The density, formation energy and lattice parameter a in the following table are calculated values. They were obtained with PBE in VASP for 6 crystals of space group R-3c that contain selenium.

```json
[
  {"crystal": "In2Se3", "density (g/cm³)": 5.8, "formation energy (eV/atom)": -0.47, "a (Å)": 7.01},
  {"crystal": "LuScSe3", "density (g/cm³)": 5.5, "formation energy (eV/atom)": -1.49, "a (Å)": 7.19},
  {"crystal": "AlInSe3", "density (g/cm³)": 5.3, "formation energy (eV/atom)": -0.51, "a (Å)": 6.80},
  {"crystal": "LaGaSe3", "density (g/cm³)": 5.9, "formation energy (eV/atom)": -1.10, "a (Å)": 7.36},
  {"crystal": "GaInSe3", "density (g/cm³)": 5.7, "formation energy (eV/atom)": -0.31, "a (Å)": 6.90},
  {"crystal": "LiBiSe3", "density (g/cm³)": 5.8, "formation energy (eV/atom)": -0.24, "a (Å)": 7.75}
]
```

On the whole, the lattice parameter a rises with the density: where the density is higher, the lattice parameter a is mostly larger too. In2Se3 and LuScSe3 go against this tendency. The density is 5.8 g/cm³ for In2Se3 and 5.5 g/cm³ for LuScSe3, so it is higher for In2Se3, but the lattice parameter a of In2Se3 is smaller: 7.01 Å compared with 7.19 Å.